# Computed lattice parameter a and Debye temperature for crystals with the zinc-blende structure

The lattice parameter a and Debye temperature of 14 crystals with the zinc-blende structure were computed with SevenNet-0 in SevenNet. The table collects the results.

```json
[
  {"crystal": "TiC", "a (Å)": 4.7484, "elastic Debye temperature (K)": 239},
  {"crystal": "CuSe", "a (Å)": 5.5046, "elastic Debye temperature (K)": 196},
  {"crystal": "AlAs", "a (Å)": 5.7284, "elastic Debye temperature (K)": 361},
  {"crystal": "SiC", "a (Å)": 4.3784, "elastic Debye temperature (K)": 926},
  {"crystal": "HfN", "a (Å)": 4.9089, "elastic Debye temperature (K)": 239},
  {"crystal": "InBi", "a (Å)": 6.8495, "elastic Debye temperature (K)": 122},
  {"crystal": "SnC", "a (Å)": 5.0857, "elastic Debye temperature (K)": 436},
  {"crystal": "CdSe", "a (Å)": 6.2119, "elastic Debye temperature (K)": 168},
  {"crystal": "ZnS", "a (Å)": 5.4510, "elastic Debye temperature (K)": 344},
  {"crystal": "BN", "a (Å)": 3.6195, "elastic Debye temperature (K)": 1509},
  {"crystal": "LiCl", "a (Å)": 5.5276, "elastic Debye temperature (K)": 259},
  {"crystal": "BP", "a (Å)": 4.5320, "elastic Debye temperature (K)": 711},
  {"crystal": "GeC", "a (Å)": 4.6010, "elastic Debye temperature (K)": 587},
  {"crystal": "HgSe", "a (Å)": 6.2735, "elastic Debye temperature (K)": 118}
]
```

Crystals with a larger lattice parameter a mostly have a lower Debye temperature. The tendency does not hold for AlAs and TiC. Although the lattice parameter a of AlAs is larger (5.7284 Å against 4.7484 Å), its Debye temperature is higher (361 K against 239 K). The Debye temperature decreases steadily down the group (SiC 926 K, GeC 587 K, SnC 436 K).